# Films with (11-20) faces that contain phosphorus: electron affinity and ionisation energy

This table lists the electron affinity and ionisation energy of 8 films with (11-20) faces that contain phosphorus. We calculate all values with r2SCAN in the unnamed code. A prior relaxation with PBEsol provides the crystal structures for these calculations.

| crystal | crystal structure | film | electron affinity (eV) | ionisation energy (eV) |
|---|---|---|---|---|
| Al2InAsP2(11-20) | P3m1 | 6.0 Å | 4.89 | 5.7 |
| AlInSbP(11-20) | R3m | 6.3 Å | 4.87 | 5.2 |
| AlB2AsP2(11-20) | P3m1 | 6.7 Å | 4.68 | 5.2 |
| ScP(11-20) | P6_3/mmc | 5.5 Å | 4.16 | 4.2 |
| In2TlP3(11-20) | P3m1 | 8.4 Å | 4.09 | 5.3 |
| Ga3SbAsP(11-20) | P3m1 | 8.1 Å | 3.99 | 5.1 |
| In2AsP(11-20) | R3m | 8.5 Å | 3.88 | 5.3 |
| AlIn4Sb2P3(11-20) | R3m | 4.3 Å | 3.56 | 5.4 |

Al2InAsP2(11-20) has the highest ionisation energy in the table, at 5.7 eV, and ScP(11-20) has the lowest, at 4.2 eV. The ionisation energy varies without any clear dependence on the electron affinity. The mean ionisation energy is 5.4 eV among the 5 crystals that contain indium and 4.8 eV among the others.